### Calculated minimum direct gaps of crystals of space group C2/m

I ran B1WC calculations in VASP 6.6.1 for 7 crystals of space group C2/m, and the table below gives the minimum direct gaps that came out of them. For the structures, I took the ones previously relaxed with r2SCAN. The mean atomic mass is listed only for reference, since it follows from the formula rather than from the calculations.

| crystal | mean atomic mass (u) | minimum direct gap (eV) |
|---|---|---|
| Sn6Te5Se | 119 | 0.20 |
| Pb5SeS4 | 124 | 0.92 |
| Mg6Te5Se | 72 | 1.35 |
| Ca5SeS4 | 41 | 3.72 |
| Nb2O5 | 38 | 4.31 |
| NbGaO4 | 38 | 5.31 |
| TaGaO4 | 52 | 5.88 |

TaGaO4 comes out with the largest minimum direct gap in the table (5.88 eV), and Sn6Te5Se with the smallest minimum direct gap (0.20 eV). The mean atomic mass tends to move opposite to the minimum direct gap, in the sense that crystals whose minimum direct gap is larger mostly have a lower mean atomic mass. Not every pair fits, though. TaGaO4 has a minimum direct gap of 5.88 eV and Nb2O5 one of 4.31 eV, so TaGaO4 is the one with the larger minimum direct gap, and still its mean atomic mass of 52 u is higher than the 38 u of Nb2O5. The 4 crystals that contain selenium have a mean minimum direct gap of 1.55 eV, while the others average 5.17 eV.